Calculated formation energy and volume per atom for crystals that contain rhodium

The table below covers 10 crystals that contain rhodium. Its columns give the formation energy and volume per atom. None of these values was measured. They come from PBEsol calculations in CP2K 2026.2. The column for mean atomic mass needs no calculation. The formula gives it directly.

```
crystal        structure  mean atomic mass (u)  formation energy (eV/atom)  volume per atom (Å³)
RhPb           NiAs type                 155.1                      0.2093                21.569
La2In8Rh          P4/mmm                 118.1                     −0.5105                24.690
PtRhSi      half-Heusler                 108.7                     −0.7736                14.838
HfRhSi             P-62m                 103.2                     −1.0688                15.449
RhRu           CsCl type                 102.0                      0.5634                14.044
NbCoAgRh            Pmmm                  90.7                     −0.0201                14.216
SrRh2P2           I4/mmm                  71.1                     −0.8678                18.107
Al4NiRhRu2          Pmm2                  59.0                     −0.7717                12.950
Al4NiCu2Rh          Pmm2                  49.6                     −0.5422                12.867
Li4RhH4             I4/m                  15.0                     −0.4368                 8.722
```

In most cases a higher mean atomic mass goes with a larger volume per atom. Take PtRhSi and SrRh2P2. The mean atomic mass of PtRhSi is higher, 108.7 u against 71.1 u. But its volume per atom is smaller, 14.838 Å³ against 18.107 Å³.

A calculated crystal is not always a real one. Calculations of this kind do not show whether all of these can be made, and some exist only on paper.